Density, elastic constant C44 and mean nearest-neighbour distance of crystals of space group R-3m

Below are the density, elastic constant C44 and mean nearest-neighbour distance for 8 crystals of space group R-3m. All values come from PET-OMat-S calculations that I ran in UPET 0.3.1.

```
crystal	density (g/cm³)	C44 (GPa)	mean nearest-neighbour distance (Å)
Zn4CdFeAu2	10.746	9.9	2.6569
Bi2SbCl	8.092	12.1	3.1018
ZnPbTe2	7.472	13.4	3.0128
Sn5Se4S	5.749	39.3	2.9990
NbNiSi4	4.854	86.5	2.3750
ZrTa2Nb2N5	10.545	154.3	2.2135
TaNb4C5	8.930	192.8	2.2407
HfW4C5	14.857	199.7	2.1898
```

I find the highest elastic constant C44 for HfW4C5, 199.7 GPa, and the lowest elastic constant C44 for Zn4CdFeAu2, 9.9 GPa. I see a tendency for the mean nearest-neighbour distance to run against the elastic constant C44: where the elastic constant C44 is higher, the mean nearest-neighbour distance is mostly smaller. One exception is ZnPbTe2: its elastic constant C44 is higher than that of Zn4CdFeAu2 (13.4 GPa against 9.9 GPa), yet its mean nearest-neighbour distance is larger (3.0128 Å against 2.6569 Å). The 3 crystals that contain niobium have a mean elastic constant C44 of 144.5 GPa. For the others the mean is 54.9 GPa.